**Table of band gap, density and volume per atom for crystals that contain aluminium**

For 12 crystals that contain aluminium, the band gap, density and volume per atom were calculated with PBE+D3(BJ), using CP2K. The results are given in the table below. Unlike the other columns, the mean atomic mass is not calculated but taken from the formula.

| crystal | mean atomic mass (u) | band gap (eV) | density (g/cm³) | volume per atom (Å³) |
|---|---|---|---|---|
| AlIn6Sb3As4 (Imm2) | 98.6 | 0.00 | 5.348 | 30.63 |
| Al2Ga2BiSb3 (Pmm2) | 96.0 | 0.16 | 5.341 | 29.83 |
| ZnAl2P2I2 (Fmm2) | 62.2 | 0.75 | 3.849 | 26.82 |
| AlAuBr2Cl2 (Cm) | 75.8 | 1.29 | 4.881 | 25.78 |
| Al2InAs3 (P3m1) | 65.6 | 0.80 | 4.397 | 24.77 |
| Al2GaAsP2 (I-4m2) | 43.4 | 1.61 | 3.413 | 21.13 |
| AlBP2 (P-4m2) | 24.9 | 0.67 | 2.658 | 15.58 |
| Al2Cu (Immm) | 39.2 | 0.00 | 4.622 | 14.07 |
| AlGaIn2N4 (R3m) | 47.8 | 0.28 | 5.906 | 13.44 |
| Al6PN5 (P3m1) | 21.9 | 0.00 | 3.123 | 11.65 |
| Al2GaN3 (I-4m2) | 27.6 | 3.24 | 4.238 | 10.82 |
| Al2O3 (C2/m) | 20.4 | 4.65 | 3.584 | 9.45 |

Of all crystals listed, AlIn6Sb3As4 has the largest volume per atom (30.63 Å³), while Al2O3 has the smallest (9.45 Å³). As a general tendency, the mean atomic mass is higher where the volume per atom is larger. An exception is found in AlBP2 and AlGaIn2N4: although the volume per atom of AlBP2 is larger (15.58 Å³ against 13.44 Å³), its mean atomic mass is lower than that of AlGaIn2N4 (24.9 u against 47.8 u).

The band gaps from PBE+D3(BJ) are, in general, underestimates of the measured values.